The table below lists the elastic constant C12 and density of 15 crystals of space group P6_3/mmc, as calculated with MACE-MPA-0 in MACE 0.3.16.

```
crystal    C12 (GPa)  density (g/cm³)
Al3Ge             57            3.747
Ti2Al3C4         182            3.800
Zn2AlInO5        116            5.479
In2Cd2O5         120            6.428
Zr2CrN            69            6.443
InSiPb            53            7.611
TiMo3N4          260            8.147
Nb2SbC           133            8.237
InPb2N            30            9.234
Lu2In3Co          56            9.664
MgAlAu2           77           10.135
BeReN2          1296           11.108
Nb2Hg            164           11.392
ThHfPd6          129           12.469
GaAu2            118           14.485
```

The highest elastic constant C12 in the table belongs to BeReN2, at 1296 GPa, and the lowest to InPb2N, at 30 GPa. The density and the elastic constant C12 of these crystals do not appear to be related in any clear way. Among the crystals listed, 4 contain nitrogen. Their elastic constant C12 averages 414 GPa, compared with 110 GPa for the others.